Here are the Young's modulus, elastic constant C11, volume per atom and elastic constant C44 of 7 crystals that contain nitrogen, as obtained from LDA calculations with VASP.

```
crystal	structure	Young's modulus (GPa)	C11 (GPa)	volume per atom (Å³)	C44 (GPa)
MgGeN2	R3m	191	279.3	11.67	55.13
Al3RhN	Pm-3m	155	231.8	11.82	80.48
Ti3InN4	Pm-3m	381	485.6	9.98	145.01
NbW2CN2	P-6m2	640	726.1	10.20	240.25
Li5GaTeN2	P4/mmm	64	70.0	14.77	14.94
Y3AlN4	R-3m	270	330.0	12.55	120.03
GaInN2	P3m1	196	266.5	13.06	62.74
```

There is a tendency for the elastic constant C11 to be lower where the volume per atom is larger. The trend breaks for NbW2CN2 and Ti3InN4. Although NbW2CN2 has the larger volume per atom of the two (10.20 Å³ and 9.98 Å³), its elastic constant C11 is higher, at 726.1 GPa against 485.6 GPa. The extremes of the volume per atom are Li5GaTeN2 at 14.77 Å³ and Ti3InN4 at 9.98 Å³.